**Point defects in crystals that contain zirconium: outward shift of the neighbours and maximum shift of a host atom**

What follows is a table of outward shift of the neighbours and maximum shift of a host atom for 13 point defects in crystals that contain zirconium, computed with SevenNet-l3i5 in SevenNet.

| crystal | crystal structure | defect | mean outward shift of neighbours (Å) | max. shift of a host atom (Å) |
|---|---|---|---|---|
| ZrSiC2 | R3m | Si vacancy, cell of 63 atoms | 0.51 | 0.61 |
| ZrHf2Se6 | – | Se vacancy (next to 3 Hf), sheet, cell of 26 atoms | 0.35 | 0.36 |
| ZrSi5N8 | I-4 | Zr-on-Si antisite (site 2 of 2), cell of 28 atoms | 0.31 | 0.32 |
| Zr2HfTiO8 | Pm | Zr vacancy (site 2 of 2), cell of 23 atoms | 0.14 | 0.33 |
| Ba2ZrTiO6 | Fm-3m | Zr vacancy, cell of 39 atoms | 0.12 | 0.15 |
| ZrHf2TiN4 | C2/m | Ti vacancy, cell of 31 atoms | 0.12 | 0.13 |
| ZrMn2 | cubic Laves | Zr-on-Mn antisite, cell of 24 atoms | 0.11 | 0.11 |
| Zr3NbN4 | Cmmm | Zr vacancy (site 1 of 2), cell of 31 atoms | 0.09 | 0.16 |
| ZrN | rock salt | Zr vacancy, cell of 31 atoms | 0.09 | 0.09 |
| ZrTa5C6 | P-3m1 | C vacancy (site 1 of 3), cell of 47 atoms | 0.06 | 0.07 |
| ZrTi4N5 | I4/m | N vacancy (next to 5 Ti and 1 Zr), cell of 29 atoms | 0.05 | 0.09 |
| ZrHf3O8 | P1 | O vacancy (site 1 of 8), cell of 23 atoms | 0.00 | 0.11 |
| ZrHfO4 | Pc | Hf-on-Zr antisite, cell of 24 atoms | −0.02 | 0.03 |

The Si vacancy in ZrSiC2 has the largest outward shift of the neighbours in the table, at 0.51 Å. The smallest outward shift of the neighbours belongs to the Hf-on-Zr antisite in ZrHfO4, at −0.02 Å. The maximum shift of a host atom and the outward shift of the neighbours mostly move together in this table, with a larger maximum shift of a host atom usually meaning a larger outward shift of the neighbours. An example that does not fit is the Zr vacancy in Zr3NbN4, whose maximum shift of a host atom of 0.16 Å is larger than the 0.13 Å of the Ti vacancy in ZrHf2TiN4, while its outward shift of the neighbours, at 0.09 Å, is smaller than the 0.12 Å of the Ti vacancy in ZrHf2TiN4.